Calculations with PET-OMAD-S in UPET 0.3.1 supply the maximum zone-centre phonon frequency without LO shift, density and Poisson's ratio of 8 crystals that contain calcium, and these values make up the table below.

```
crystal    structure  max. phonon at Γ, no LO shift (cm⁻¹)  density (g/cm³)  Poisson's ratio
CaTl       CsCl type                                   132              7.2            0.302
Ca2GaSb         Amm2                                   189              4.2            0.261
BaCaSi4         P2/m                                   433              3.5            0.252
CaMgTe2         P3m1                                   238              3.5            0.415
Ca3SbAs         Pmm2                                   241              3.0            0.333
CaMgC2O6         R-3                                  1426              2.9            0.293
Ca6SbPCl6     P4/mmm                                   317              2.6            0.232
CaSi2         P4_332                                   471              2.5            0.406
```

Among these crystals, CaTl has the highest density and CaSi2 the lowest. In most cases, the crystals whose density is higher are those whose maximum zone-centre phonon frequency without LO shift is lower. Consider, as a counterexample, BaCaSi4 and Ca3SbAs. The density is 3.5 g/cm³ for BaCaSi4 and 3.0 g/cm³ for Ca3SbAs, whereas the maximum zone-centre phonon frequency without LO shift is 433 cm⁻¹ and 241 cm⁻¹, so the maximum zone-centre phonon frequency without LO shift of BaCaSi4 is higher despite its higher density.